Using VASP 6.6.1, the density, Fermi velocity, density of states near the Fermi level and mean nearest-neighbour distance of 11 crystals of two elements were calculated with optB86b-vdW. The results are set out in the table below.

```
crystal  structure  density (g/cm³)  mean Fermi velocity (×10⁵ m/s)  DOS within 0.2 eV of the Fermi level (states/eV per atom)  mean nearest-neighbour distance (Å)
NbAu2       P6/mmm            15.69                           6.028                                                      0.323                               2.7070
ZnAu     CsCl type            13.81                          15.318                                                      0.237                               2.7365
Hf2Cu       I4/mmm            12.68                           3.937                                                      0.498                               2.8222
ZnAg     CsCl type             9.20                          14.595                                                      0.248                               2.7283
MnFe     CsCl type             8.49                           3.073                                                      1.150                               2.4147
Fe2Co         Fmmm             8.44                           3.536                                                      0.782                               2.4282
NbGe     rock salt             7.57                           4.664                                                      0.776                               2.6282
TiNb          Cmmm             6.81                           3.655                                                      1.692                               2.8137
GeSe2    CdI2 type             5.55                           3.329                                                      0.313                               2.5958
AlIn          Cmmm             5.28                          14.250                                                      0.470                               3.0796
AlGe          Cmmm             4.62                          13.404                                                      0.452                               2.8462
```

Crystals with a higher density of states near the Fermi level mostly have a lower Fermi velocity. Not every pair fits, however. For NbGe and GeSe2 the density of states near the Fermi level is 0.776 states/eV per atom and 0.313 states/eV per atom, and the Fermi velocity is 4.664 ×10⁵ m/s and 3.329 ×10⁵ m/s, so the higher density of states near the Fermi level here goes with the higher Fermi velocity. Of all the crystals listed, TiNb has the highest density of states near the Fermi level (1.692 states/eV per atom) and ZnAu the lowest (0.237 states/eV per atom). Among the crystals listed, 3 contain niobium. Their density of states near the Fermi level averages 0.930 states/eV per atom, compared with 0.519 states/eV per atom for the others.